**Crystals that contain mercury: maximum zone-centre phonon frequency without LO shift, mean nearest-neighbour distance, density and minimum direct gap**

Here we look at 6 crystals that contain mercury. Their maximum zone-centre phonon frequency without LO shift, mean nearest-neighbour distance, density and minimum direct gap were calculated with PBEsol, using Quantum ESPRESSO 7.5, and are given in the table.

| crystal | max. phonon at Γ, no LO shift (cm⁻¹) | mean nearest-neighbour distance (Å) | density (g/cm³) | minimum direct gap (eV) |
|---|---|---|---|---|
| HgPbTe2 (P6_3mc) | 138.8 | 2.89 | 6.914 | 0.464 |
| Ag2HgI4 (I-4) | 131.0 | 2.79 | 6.138 | 1.080 |
| Al2HgTe4 (I-4) | 328.3 | 2.66 | 5.749 | 1.135 |
| Sr2HgN2 (I4/mmm) | 606.7 | 2.22 | 6.794 | 0.839 |
| ScGaHgO4 (R3m) | 635.9 | 2.00 | 7.216 | 0.942 |
| LiHgAs3O6 (R3) | 826.9 | 1.83 | 4.196 | 2.090 |

In general, the mean nearest-neighbour distance goes down as the maximum zone-centre phonon frequency without LO shift goes up, although not in every case. One case that goes against this is HgPbTe2 compared with Ag2HgI4. With a maximum zone-centre phonon frequency without LO shift of 138.8 cm⁻¹ against 131.0 cm⁻¹, HgPbTe2 has the higher maximum zone-centre phonon frequency without LO shift, but its mean nearest-neighbour distance of 2.89 Å is larger than the 2.79 Å of Ag2HgI4. The mean nearest-neighbour distance ranges from 1.83 Å for LiHgAs3O6 up to 2.89 Å for HgPbTe2.